Here are 6 crystals that contain tungsten together with their Drude plasma energy, density and electron mean free path at 300 K. These values are calculated, not measured: the method is r2SCAN, and the program is the unnamed code.

| crystal | structure | Drude plasma energy (eV) | density (g/cm³) | electron mean free path at 300 K (nm) |
|---|---|---|---|---|
| Ta2WMo | Heusler | 7.94 | 15.941 | 12.08 |
| V3W | P4/mmm | 7.45 | 10.052 | 3.09 |
| TaWMo | I4mm | 6.76 | 15.557 | 26.11 |
| WP | NiAs type | 6.09 | 12.348 | 5.41 |
| TiW2 | CdI2 type | 5.80 | 14.442 | 5.52 |
| Ir2W | Cmcm | 4.42 | 21.496 | 7.46 |

In most rows, the electron mean free path at 300 K is longer when the density is higher. This is a tendency rather than a strict rule. An exception appears with Ir2W and TaWMo. Although Ir2W has the higher density (21.496 g/cm³ against 15.557 g/cm³), its electron mean free path at 300 K of 7.46 nm is shorter than the 26.11 nm of TaWMo. Reading down the density column, Ir2W has the highest value at 21.496 g/cm³, and V3W has the lowest at 10.052 g/cm³.